**Results for crystals that contain silver: minimum direct gaps**

Calculated minimum direct gaps are given for 10 crystals that contain silver. The calculations used LDA and were run in ABINIT. Structures were taken from a prior relaxation with r2SCAN. Unlike the other columns, the mean atomic mass is obtained from the formula and not computed.

| crystal | minimum direct gap (eV) | mean atomic mass (u) |
|---|---|---|
| ZnAgF3 (cubic perovskite) | 2.089 | 46.0 |
| GaInAg2S4 (I-42m) | 0.246 | 66.1 |
| TlAgS (Pnma) | 0.345 | 114.8 |
| Na2AgI3 (P-3m1) | 2.181 | 89.1 |
| GaAg2BiO4 (P-3m1) | 1.625 | 69.8 |
| TlAgTe (Pnma) | 0.576 | 146.6 |
| Rb2AgI3 (P-3m1) | 2.143 | 109.9 |
| Cs6CuAgO2 (P-6m2) | 1.453 | 100.1 |
| K2AgI3 (P-3m1) | 2.223 | 94.5 |
| InAgW2O8 (P2/c) | 2.042 | 59.9 |

In these data the minimum direct gap is not a useful indicator of the mean atomic mass. Of the crystals listed, K2AgI3 has the largest minimum direct gap, at 2.223 eV, and GaInAg2S4 the smallest, at 0.246 eV. A mean minimum direct gap of 2.182 eV is found for the 3 crystals that contain iodine, and one of 1.197 eV for the rest.